Calculated gap between filled and empty levels, maximum shift of a host atom and outward shift of the neighbours of point defects in crystals that contain silicon

The values in the table come from PBE calculations in VASP and give the gap between filled and empty levels, maximum shift of a host atom and outward shift of the neighbours of 6 point defects in crystals that contain silicon.

```
crystal   crystal structure                                      defect  gap between filled and empty levels (eV)  max. shift of a host atom (Å)  mean outward shift of neighbours (Å)
Si2P2O               Cmc2_1                 P vacancy, cell of 29 atoms                                       0.0                           0.72                                −0.351
SiGe7                  Amm2  Ge vacancy (site 2 of 5), cell of 31 atoms                                       0.0                           0.47                                −0.304
Mg8SiGe3              Pm-3m         Si-on-Ge antisite, cell of 24 atoms                                       0.1                           0.01                                −0.009
SiGe5N8                  Pm  Ge vacancy (site 1 of 5), cell of 27 atoms                                       0.0                           0.22                                 0.030
HfPtSi                 Pnma         Pt-on-Si antisite, cell of 24 atoms                                       0.0                           0.20                                 0.046
HfSiC2                 P3m1  Hf vacancy (site 3 of 3), cell of 35 atoms                                       0.0                           0.13                                 0.115
```

The outward shift of the neighbours is largest for the Hf vacancy in HfSiC2, at 0.115 Å, and smallest for the P vacancy in Si2P2O, at −0.351 Å. Where the outward shift of the neighbours is larger, the maximum shift of a host atom is mostly smaller. The tendency does not hold for the Pt-on-Si antisite in HfPtSi and the Si-on-Ge antisite in Mg8SiGe3. With 0.046 Å against −0.009 Å, the Pt-on-Si antisite in HfPtSi has the larger outward shift of the neighbours, yet its maximum shift of a host atom is larger: 0.20 Å against 0.01 Å.